## Overview of distance to the site's neighbours and density of states near the Fermi level in point defects in crystals that contain cobalt

For 10 point defects in crystals that contain cobalt, the distance to the site's neighbours and density of states near the Fermi level were calculated with PBEsol using VASP 6.6.1, and the results are given below.

\begin{tabular}{lrrrr}
\hline
crystal & crystal structure & defect & mean distance to neighbours (Å) & DOS within 0.4 eV of the Fermi level (states/eV per atom) \\
\hline
ZrCo2 & cubic Laves & W-doped, cell of 24 atoms & 2.4333 & 1.22 \\
Co3Rh & P-6m2 & 11.1\% Pd & 2.5760 & 1.10 \\
La2Co3 & Cmce & 16.7\% Fe & 2.3485 & 1.09 \\
Fe4CoNi3 & Cmmm & 16.7\% Pt & 2.5471 & 1.03 \\
Co3Ni4Sn4 & P3m1 & 6.25\% Fe & 2.7077 & 0.91 \\
CoNiPt2Si2 & R3m & 25\% Zn & 2.3900 & 0.71 \\
Co2NiS4 & spinel & Ga-doped, cell of 28 atoms & 2.2811 & 0.50 \\
Co2CuS4 & spinel & 12.5\% Si & 2.2767 & 0.45 \\
Al2CoCu & P4/mmm & 6.25\% Mn & 2.6586 & 0.43 \\
Al6CoNi & P-6m2 & 4.17\% Zn & 2.4272 & 0.32 \\
\hline
\end{tabular}

Across the table, knowing the density of states near the Fermi level of a crystal says little about its distance to the site's neighbours. The density of states near the Fermi level ranges from 0.32 states/eV per atom for Al6CoNi with 4.17% Zn to 1.22 states/eV per atom for W-doped ZrCo2.